**Calculated ionisation energy, band gap and surface energy of films with (001) faces**

For 15 films with (001) faces, we collect here the ionisation energy, band gap and surface energy as obtained from PBEsol calculations carried out in GPAW.

| crystal | crystal structure | film | ionisation energy (eV) | band gap (eV) | surface energy (J/m²) |
|---|---|---|---|---|---|
| NaBF4(001) | Cmcm | 3.4 Å | 9.0 | 7.46 | 0.14 |
| BiVO4(001) | I4_1/a | 5.8 Å | 7.3 | 2.60 | 0.35 |
| Al2O3(001) | C2/m | 5.5 Å | 6.6 | 3.01 | 1.16 |
| TiO2(001) | I4_1/amd | 9.6 Å | 6.2 | 1.45 | 1.20 |
| CaBr2(001) | Pnnm | 6.5 Å | 6.2 | 4.13 | 0.39 |
| CsSrBr3(001) | Pnma | 4.0 Å | 6.1 | 3.86 | 0.22 |
| BaZrS3(001) | Pnma | 6.9 Å | 6.0 | 1.60 | 0.54 |
| LaBiO4(001) | C2/c | 8.3 Å | 5.8 | 0.74 | 0.97 |
| MgSe(001) | rock salt | 13.6 Å | 5.3 | 1.80 | 0.41 |
| MgO(001) | rock salt | 16.8 Å | 5.3 | 3.77 | 1.01 |
| CaS(001) | rock salt | 5.6 Å | 4.9 | 2.59 | 0.48 |
| CsBSe3(001) | P2_1/c | 11.8 Å | 4.6 | 1.53 | 0.30 |
| MgZnO2(001) | I4_1/amd | 6.4 Å | 4.5 | 1.30 | 0.87 |
| PbSe(001) | rock salt | 9.1 Å | 4.4 | 0.65 | 0.29 |
| ScAlN2(001) | I4_1/amd | 8.4 Å | 3.8 | 1.24 | 1.56 |

Crystals with a higher ionisation energy tend to have a larger band gap as well. An example of an exception is provided by TiO2(001) and MgO(001). The ionisation energy is higher for TiO2(001) (6.2 eV) than for MgO(001) (5.3 eV), but the band gap is smaller for TiO2(001), at 1.45 eV against 3.77 eV. The comparison of LaBiO4(001) with CsBSe3(001) gives a further case of this kind. With an ionisation energy of 5.8 eV, LaBiO4(001) lies above CsBSe3(001) at 4.6 eV, and still its band gap (0.74 eV) is smaller than that of CsBSe3(001) (1.53 eV). Of all entries, NaBF4(001) shows the largest band gap and PbSe(001) the smallest.